## Fermi velocity and volume per atom in a set of crystals of four elements

This table covers 10 crystals of four elements. For each crystal it gives the Fermi velocity and volume per atom. The values come from calculations with r2SCAN, run in VASP.

```
crystal   structure  mean Fermi velocity (×10⁵ m/s)  volume per atom (Å³)
AlBPN          Pmm2                           8.454                11.133
InBSbP         P3m1                           7.722                20.623
InCuAgIr       Pmmm                           7.205                15.701
TaVCN        P4/mmm                           5.323                 9.972
WMoSiN         Pmm2                           3.946                12.813
HfMoSiC         R3m                           3.625                14.226
HfNbSiC         R3m                           3.365                14.787
ZnCuIN          R3m                           2.959                17.007
VWSiC          Pmm2                           2.852                12.498
NbCrSiC        Pmm2                           2.394                12.375
```

Among these crystals, the Fermi velocity is highest for AlBPN (8.454 ×10⁵ m/s). It is lowest for NbCrSiC (2.394 ×10⁵ m/s). Knowing the Fermi velocity of a crystal here says little about its volume per atom. Consider the 5 crystals that contain silicon. Their Fermi velocity has a mean of 3.236 ×10⁵ m/s. The other crystals have a mean Fermi velocity of 6.333 ×10⁵ m/s.

Calculations of this kind do not show whether these crystals can be made. Some of them exist only on paper.